Crystals that contain niobium and their calculated elastic constant C11, elastic constant C12, Poisson's ratio and elastic constant C44

Calculations with PET-OMat-S in UPET yielded the elastic constant C11, elastic constant C12, Poisson's ratio and elastic constant C44 of 11 crystals that contain niobium, which are listed below.

| crystal | C11 (GPa) | C12 (GPa) | Poisson's ratio | C44 (GPa) |
|---|---|---|---|---|
| HfNb4C3 (P6_3/mmc) | 334 | 161.1 | 0.341 | 44 |
| Ta2Nb3C5 (P-6m2) | 433 | 179.4 | 0.338 | 53 |
| Nb2C (CdI2 type) | 381 | 116.7 | 0.326 | 62 |
| HfNbN (P4/nmm) | 327 | 137.9 | 0.295 | 96 |
| NbAl2Ru3 (P-3m1) | 352 | 147.1 | 0.294 | 104 |
| Ti3NbN4 (P4/mmm) | 455 | 221.3 | 0.281 | 108 |
| TiNbCo6 (P4/mmm) | 277 | 160.4 | 0.280 | 150 |
| Hf2NbMoN4 (P3m1) | 407 | 131.0 | 0.275 | 146 |
| NbZn3 (Cu3Au type) | 189 | 91.8 | 0.262 | 90 |
| NbCrC2 (P-6m2) | 499 | 151.0 | 0.231 | 178 |
| Li2TaNbO6 (R-3) | 252 | 47.4 | 0.220 | 113 |

For most of the crystals, a higher Poisson's ratio goes together with a lower elastic constant C44. Not all crystals follow this pattern. The Poisson's ratio is higher for Ti3NbN4 (0.281) than for NbZn3 (0.262), whereas the elastic constant C44 of Ti3NbN4 (108 GPa) is higher than that of NbZn3 (90 GPa). Of all entries, NbCrC2 shows the highest elastic constant C44, 178 GPa, and HfNb4C3 the lowest, 44 GPa.